This table holds calculated net spin moments per atom for 13 crystals that contain iron. The method is PBE, and the program is SIESTA. Structure relaxation was done separately, with PBEsol. Unlike the other columns, the mean atomic mass is taken from the formula alone.

| crystal | net moment per atom (μB) | mean atomic mass (u) |
|---|---|---|
| FePt3 (P4/mmm) | 0.0 | 160.27 |
| Fe2CoPt2Ir3 (Pmm2) | 1.0 | 142.18 |
| FePt (Imm2) | 1.6 | 125.46 |
| LaFe4Sb12 (Im-3) | 0.1 | 107.26 |
| KMnFeAs2 (Cmme) | 0.6 | 59.95 |
| VFeNi6 (Fm-3m) | 0.6 | 57.37 |
| FeAgPd2O4 (C2/m) | 0.2 | 55.07 |
| La2TiFeO6 (Fm-3m) | 0.4 | 47.75 |
| AlFe2 (P6/mmm) | 0.0 | 46.22 |
| FeSbO3 (R3c) | 0.0 | 45.12 |
| Ga3FeO6 (R3) | 0.5 | 36.10 |
| Fe3N4 (Fd-3m) | 0.4 | 31.94 |
| TiFeO3 (R3c) | 0.8 | 30.34 |

Split the table: 3 crystals contain platinum. Their mean net spin moment per atom is 0.9 μB, against 0.4 μB for the rest. Knowing the mean atomic mass of a crystal in this table tells us little about its net spin moment per atom.